# Minimum direct gaps of crystals with the cubic perovskite structure

Using FLEUR, the minimum direct gaps of the 10 crystals with the cubic perovskite structure collected in this table were computed with LDA. Prior to computing the properties, each structure was relaxed with PBEsol. No calculation is involved in the mean atomic mass, which follows from the composition given by the formula.

| crystal | minimum direct gap (eV) | mean atomic mass (u) |
|---|---|---|
| KCdF3 | 4.582 | 41.7 |
| TlPbBr3 | 1.339 | 130.3 |
| KMgF3 | 7.290 | 24.1 |
| SnPbO3 | 2.373 | 74.8 |
| CsPbI3 | 1.185 | 144.2 |
| KMgCl3 | 4.637 | 34.0 |
| LaAlO3 | 3.539 | 42.8 |
| CaTiO3 | 2.271 | 27.2 |
| LiPbBr3 | 1.361 | 90.8 |
| BaTiO3 | 1.838 | 46.6 |

The smallest minimum direct gap is found for CsPbI3 (1.185 eV), the largest minimum direct gap for KMgF3 (7.290 eV). Moving to entries with a larger minimum direct gap, one usually finds that the mean atomic mass is lower.

One deviation concerns KCdF3 and CaTiO3, where the minimum direct gap is larger for KCdF3 (4.582 eV, compared with 2.271 eV for CaTiO3) but the mean atomic mass of KCdF3 (41.7 u) is higher than that of CaTiO3 (27.2 u). Averaged over the 3 entries that contain potassium, the minimum direct gap is 5.503 eV, whereas the remaining crystals average 1.987 eV.